# Table of maximum atomic spin moment and maximum gap near the Fermi level for point defects in crystals that contain oxygen

The table covers 9 point defects in crystals that contain oxygen. Their maximum atomic spin moment and maximum gap near the Fermi level were obtained from calculations with HSE06 in the unnamed code. The structures used here come from an earlier relaxation with r2SCAN.

```
crystal,crystal structure,defect,max. spin moment of an atom (μB),max. gap near the Fermi level (eV)
YTaO4,C2/c,"Ba-doped, cell of 24 atoms",0.48,3.49
Ba2LaRuO6,P-1,"Mn-doped, cell of 40 atoms",2.84,0.70
LuGaO3,P6_3cm,"Ti-doped, cell of 30 atoms",0.74,4.30
ZnSiO3,R-3,"In-doped, cell of 40 atoms",0.12,4.77
ScHfTaO6,P4_2nm,"Ta vacancy, cell of 35 atoms",1.18,2.36
Na2MoO4,spinel,"Mo vacancy, cell of 27 atoms",1.39,3.02
Ba2LaNbO6,I4/m,"Ba-on-La antisite, cell of 40 atoms",0.22,4.13
LiNbO3,R3c,"Rh-doped, cell of 70 atoms",1.60,2.40
ZnMoO4,–,"B-doped, sheet, cell of 36 atoms",0.50,2.74
```

In-doped ZnSiO3 has the largest maximum gap near the Fermi level in the table (4.77 eV), and Mn-doped Ba2LaRuO6 has the smallest maximum gap near the Fermi level (0.70 eV). Where the maximum gap near the Fermi level is larger, the maximum atomic spin moment is usually smaller. The trend does not hold for Ti-doped LuGaO3 compared with Ba-doped YTaO4. With a maximum gap near the Fermi level of 4.30 eV against 3.49 eV, Ti-doped LuGaO3 still has the larger maximum atomic spin moment, 0.74 μB against 0.48 μB.